## Crystals of space group Cmcm that contain chlorine: minimum direct gaps

Using PBE0@PBE in GPAW 26.7.0, we calculated the minimum direct gaps of 8 crystals of space group Cmcm that contain chlorine, and the results are listed below. The geometries come from an earlier relaxation with PBEsol. For mean atomic mass, the formula is all that is needed, so this column is not a calculated property.

| crystal | minimum direct gap (eV) | mean atomic mass (u) |
|---|---|---|
| RbClO4 | 8.37 | 30.82 |
| CsKCl2 | 6.73 | 60.73 |
| AgBiSCl2 | 2.90 | 83.96 |
| CsNaCl2 | 6.91 | 56.70 |
| NaClO4 | 8.81 | 20.41 |
| CsAgCl2 | 5.06 | 77.92 |
| Ag2AuCl3 | 2.25 | 86.51 |
| LiClO4 | 9.05 | 17.73 |

The largest minimum direct gap in the table belongs to LiClO4 (9.05 eV). The smallest minimum direct gap belongs to Ag2AuCl3 (2.25 eV). Without a single exception, minimum direct gap and mean atomic mass put these crystals in opposite orders. On average, the minimum direct gap is 3.40 eV for the 3 crystals that contain silver, and 7.97 eV for the others.